This page collects calculated elastic constant C11 and Young's modulus for 8 crystals of four elements. The calculations used MACE-MPA-0 in MACE.

| crystal | structure | C11 (GPa) | Young's modulus (GPa) |
|---|---|---|---|
| YCd4SbS4 | P4/mmm | 94 | 50 |
| Ir3RuSi3Ge | R3 | 453 | 274 |
| GaAu2BiO4 | P-3m1 | 99 | 53 |
| V2MnCoP2 | R3m | 295 | 145 |
| BaNi2AsP | P4mm | 154 | 106 |
| Be4CdTeS4 | R3m | 103 | 83 |
| Ti2NiPtSn2 | R3m | 203 | 141 |
| TiMoSiC | P6_3mc | 331 | 241 |

Ranking by elastic constant C11 gives the same list as ranking by Young's modulus, with no exceptions. Of all entries, Ir3RuSi3Ge has the highest Young's modulus, 274 GPa. YCd4SbS4 has the lowest one, 50 GPa.